Computed surface energy and work function for a set of films with (100) faces

Listed below are the surface energy and work function of 6 films with (100) faces, as obtained from calculations at the PBE level with Quantum ESPRESSO 7.5.

| crystal | crystal structure | film | surface energy (J/m²) | work function (eV) |
|---|---|---|---|---|
| Ni2WMo2(100) | C2/m | 4.0 Å | 2.592 | 4.8 |
| Ti3NiPt2Ge3(100) | I-4m2 | 4.1 Å | 1.655 | 4.4 |
| CaGa3Si(100) | I4mm | 4.5 Å | 0.602 | 4.2 |
| Hf2Ag(100) | I4/mmm | 6.4 Å | 1.800 | 3.5 |
| ZrCoH3(100) | Cmcm | 7.1 Å | 1.732 | 3.7 |
| Co2SiGe(100) | C2/m | 5.8 Å | 1.729 | 4.4 |

The work function ranges from 3.5 eV for Hf2Ag(100) to 4.8 eV for Ni2WMo2(100). No clear relation between surface energy and work function is apparent in this table.